Calculated density, volume per atom and formation energy for crystals of three elements

Let us work through a set of 13 crystals of three elements. Their density, volume per atom and formation energy were calculated with UPET 0.3.1 at the PET-OMat-S+D3(BJ) level and are listed below. The mean atomic mass is not a result of the calculations. It follows directly from the chemical formula.

\begin{tabular}{lrrrr}
\hline
crystal & density (g/cm³) & volume per atom (Å³) & formation energy (eV/atom) & mean atomic mass (u) \\
\hline
TiSiC2 (R3m) & 3.57 & 11.640 & -0.07 & 25 \\
H3CCl (P2\_1/c) & 1.31 & 12.835 & -0.37 & 10 \\
CoAsS (P2\_13) & 6.57 & 13.971 & -0.58 & 55 \\
Hf5GeN8 (Pm) & 8.42 & 15.181 & -1.38 & 77 \\
AlGa3S6 (R3) & 3.99 & 17.830 & -0.77 & 43 \\
NbBiC2 (R3m) & 7.45 & 18.160 & 0.84 & 81 \\
AgSi2P3 (Imm2) & 3.74 & 19.007 & -0.11 & 43 \\
SnP2S6 (R3) & 3.08 & 22.341 & -0.41 & 41 \\
SrAl2S4 (Cccm) & 2.80 & 22.860 & -1.58 & 39 \\
Cd7Se2S5 (R3m) & 5.01 & 26.150 & -0.64 & 79 \\
BiSbSe3 (Cc) & 7.02 & 26.852 & -0.25 & 114 \\
GaIn3Se4 (P2\_1/m) & 5.37 & 28.208 & -0.49 & 91 \\
In2TeSe (R3m) & 5.64 & 32.105 & -0.37 & 109 \\
\hline
\end{tabular}

In this set of crystals, knowing the mean atomic mass tells us little about the formation energy.